Here are the electron affinity, minimum direct gap and ionisation energy of 13 films with (001) faces. None of these values is taken from experiment: each comes from my own HSE06@PBE calculation in GPAW. The geometries come from a prior relaxation with PBEsol.

<table>
<tr><th>crystal</th><th>crystal structure</th><th>film</th><th>electron affinity (eV)</th><th>minimum direct gap (eV)</th><th>ionisation energy (eV)</th></tr>
<tr><td>YN(001)</td><td>rock salt</td><td>12.1 Å</td><td>2.63</td><td>1.30</td><td>3.93</td></tr>
<tr><td>RbH(001)</td><td>rock salt</td><td>11.9 Å</td><td>0.67</td><td>4.04</td><td>4.20</td></tr>
<tr><td>Na2S(001)</td><td>Pnma</td><td>16.6 Å</td><td>1.78</td><td>2.91</td><td>4.68</td></tr>
<tr><td>SiGe7(001)</td><td>C2/m</td><td>8.0 Å, H-capped</td><td>3.09</td><td>1.78</td><td>4.83</td></tr>
<tr><td>CaSe(001)</td><td>rock salt</td><td>14.7 Å</td><td>2.13</td><td>3.20</td><td>5.34</td></tr>
<tr><td>ZrS2(001)</td><td>P2_1/c</td><td>9.3 Å</td><td>3.80</td><td>2.23</td><td>5.86</td></tr>
<tr><td>Na3PS4(001)</td><td>I-43m</td><td>17.3 Å</td><td>2.99</td><td>3.45</td><td>6.44</td></tr>
<tr><td>AlGaInN3(001)</td><td>P2_1</td><td>9.8 Å</td><td>4.16</td><td>2.81</td><td>6.95</td></tr>
<tr><td>TeO2(001)</td><td>P4_32_12</td><td>7.4 Å</td><td>2.46</td><td>4.49</td><td>6.96</td></tr>
<tr><td>HfO2(001)</td><td>P4_2/mnm</td><td>9.6 Å</td><td>1.70</td><td>5.60</td><td>7.27</td></tr>
<tr><td>LiBr(001)</td><td>rock salt</td><td>13.5 Å</td><td>1.30</td><td>6.10</td><td>7.37</td></tr>
<tr><td>TaAlO4(001)</td><td>C2/m</td><td>12.3 Å</td><td>2.30</td><td>5.96</td><td>8.12</td></tr>
<tr><td>LuNbO4(001)</td><td>P2/c</td><td>7.8 Å</td><td>2.95</td><td>5.58</td><td>8.51</td></tr>
</table>

Crystals with a larger minimum direct gap mostly have a higher ionisation energy as well. I note an exception in RbH(001) and ZrS2(001): RbH(001) has the larger minimum direct gap (4.04 eV, against 2.23 eV for ZrS2(001)), while its ionisation energy of 4.20 eV is lower than the 5.86 eV of ZrS2(001). In this table LuNbO4(001) has the highest ionisation energy, 8.51 eV, and YN(001) the lowest, 3.93 eV.